The following table gives calculated values for the work function and density of states near the Fermi level of 6 films that contain phosphorus. The calculations were carried out in PySCF 2.15.1 with WC. These calculations start from crystal structures that had been relaxed with PBEsol.

```json
[
  {"crystal": "Nb2AsP(010)", "crystal structure": "Imm2", "film": "5.1 Å", "work function (eV)": 4.512, "DOS within 0.2 eV of the Fermi level (states/eV per atom)": 0.886},
  {"crystal": "CrP2(100)", "crystal structure": "–", "film": "7 Å, Cr at the surface", "work function (eV)": 4.677, "DOS within 0.2 eV of the Fermi level (states/eV per atom)": 0.540},
  {"crystal": "Ba2P(10-11)", "crystal structure": "R-3m", "film": "3.9 Å", "work function (eV)": 2.290, "DOS within 0.2 eV of the Fermi level (states/eV per atom)": 0.753},
  {"crystal": "WP(100)", "crystal structure": "–", "film": "8 Å, P at the surface", "work function (eV)": 5.241, "DOS within 0.2 eV of the Fermi level (states/eV per atom)": 0.535},
  {"crystal": "W3BiP2(100)", "crystal structure": "–", "film": "8 Å, Bi at the surface", "work function (eV)": 4.501, "DOS within 0.2 eV of the Fermi level (states/eV per atom)": 0.518},
  {"crystal": "CrMoP4(100)", "crystal structure": "–", "film": "7 Å, Mo at the surface", "work function (eV)": 4.570, "DOS within 0.2 eV of the Fermi level (states/eV per atom)": 0.526}
]
```

Of the crystals in the table, WP(100) has the largest work function, 5.241 eV, and Ba2P(10-11) has the smallest, 2.290 eV. In this table, density of states near the Fermi level and work function show no clear relation to each other.